Calculated mean nearest-neighbour distance and formation energy for crystals that contain tantalum

Below you will find 8 crystals that contain tantalum, each with its mean nearest-neighbour distance and formation energy as calculated in VASP with r2SCAN+rVV10.

```
crystal,mean nearest-neighbour distance (Å),formation energy (eV/atom)
Ti3TaSi4 (Pmmm),2.5941,-0.4715
Ta3Pb (Pm-3n),2.7471,0.2057
Ta3C2 (R-3m),2.1898,-0.7389
Li2TaNbO6 (C2),1.9858,-2.8799
Ta3WTe7Se (Pm),2.7538,-0.3463
Zr2Ta (P3m1),2.9083,0.1554
TaWSe2S2 (P-6m2),2.4992,-0.9352
HfTaTe4 (P2/m),2.8226,-0.6565
```

- As a rough guide, the crystals whose mean nearest-neighbour distance is larger are mostly also the ones whose formation energy is higher.
- The tendency does not hold for HfTaTe4 and Ta3Pb. Although HfTaTe4 has a larger mean nearest-neighbour distance (2.8226 Å against 2.7471 Å), its formation energy (-0.6565 eV/atom) is lower than that of Ta3Pb (0.2057 eV/atom).
- The formation energy is highest for Ta3Pb (0.2057 eV/atom) and lowest for Li2TaNbO6 (-2.8799 eV/atom).

Whether all of these crystals can be made is not something these calculations show. Some of them exist only on paper.